The table lists the Poisson's ratio, elastic constant C12, elastic constant C33 and minimum direct gap of 7 crystals of two elements, calculated with GFN1-xTB in tblite 0.8.0.

| crystal | Poisson's ratio | C12 (GPa) | C33 (GPa) | minimum direct gap (eV) |
|---|---|---|---|---|
| CuI (wurtzite) | 0.35 | 43 | 91 | 2.7 |
| BP (wurtzite) | 0.17 | 77 | 417 | 2.6 |
| BP (R-3m) | 0.19 | 73 | 408 | 2.5 |
| CuBr (wurtzite) | 0.39 | 43 | 76 | 2.2 |
| WSe2 (P6_3/mmc) | 0.21 | 24 | 77 | 2.0 |
| Si9Sn (I-4) | 0.28 | 56 | 129 | 0.8 |
| BP (P-6m2) | 0.29 | 156 | 23 | 0.7 |

Where the Poisson's ratio is higher, the elastic constant C33 is usually lower. The tendency does not hold for CuI and WSe2. With 0.35 against 0.21, CuI leads in Poisson's ratio, while its elastic constant C33 of 91 GPa is higher than the 77 GPa of WSe2. The 3 crystals that contain boron have a mean Poisson's ratio of 0.22, the others a mean of 0.31. The Poisson's ratio ranges from 0.17 for BP (wurtzite) to 0.39 for CuBr.